For this table I ran UPET with PET-MAD-S 1.6 on 16 point defects in crystals that contain copper and took their maximum shift of a host atom and outward shift of the neighbours from the output.

```
crystal     crystal structure                                                                        defect  max. shift of a host atom (Å)  mean outward shift of neighbours (Å)
Al6Cu                    C2/m                             Cu-on-Al antisite (site 3 of 3), cell of 35 atoms                           0.14                                 -0.04
ThCu2                  P6/mmm                                                  Th vacancy, cell of 35 atoms                           0.10                                 -0.03
Al4NiCu3                 Pmmm                                   Cu vacancy (14-fold site), cell of 31 atoms                           0.12                                 -0.03
NaCuAs               P6_3/mmc                                           Cu-on-Na antisite, cell of 24 atoms                           0.33                                 -0.02
CuAsS                    Pnma                                            Cu-on-S antisite, cell of 24 atoms                           0.37                                  0.18
Al2Cu            antifluorite                                                  Al vacancy, cell of 23 atoms                           0.01                                  0.00
CuTe2                    Pa-3                                           Cu-on-Te antisite, cell of 24 atoms                           0.80                                  0.06
LiIn2CuTe4                I-4    Li-on-Cu antisite, +2% biaxial strain in the (001) plane, cell of 32 atoms                           0.11                                  0.11
AlCu                     C2/m                          Al vacancy (next to 3 Al and 8 Cu), cell of 29 atoms                           0.20                                 -0.02
Zr2CuSe4               spinel                                           Cu-on-Se antisite, cell of 28 atoms                           0.09                                  0.09
BaGaCuP2                I-4m2                                           Ga-on-Cu antisite, cell of 25 atoms                           0.16                                 -0.05
CuPd3                  I4/mmm                                           Pd-on-Cu antisite, cell of 32 atoms                           0.04                                  0.03
Mg3Cu3As4               P-43m                                                  Mg vacancy, cell of 39 atoms                           1.08                                 -0.24
TiCu                   P4/nmm  Ti-on-Cu antisite, −1.5% biaxial strain in the (001) plane, cell of 32 atoms                           0.06                                  0.02
MgCuPI                   Pmm2                                            P-on-Cu antisite, cell of 32 atoms                           0.27                                  0.03
Cu2NF                   P-4m2                                                   N vacancy, cell of 31 atoms                           0.42                                 -0.25
```

The Mg vacancy in Mg3Cu3As4 comes out on top in maximum shift of a host atom at 1.08 Å, while the Al vacancy in Al2Cu sits at the bottom with 0.01 Å. As far as I can tell, knowing the outward shift of the neighbours of a crystal in this set tells you little about its maximum shift of a host atom.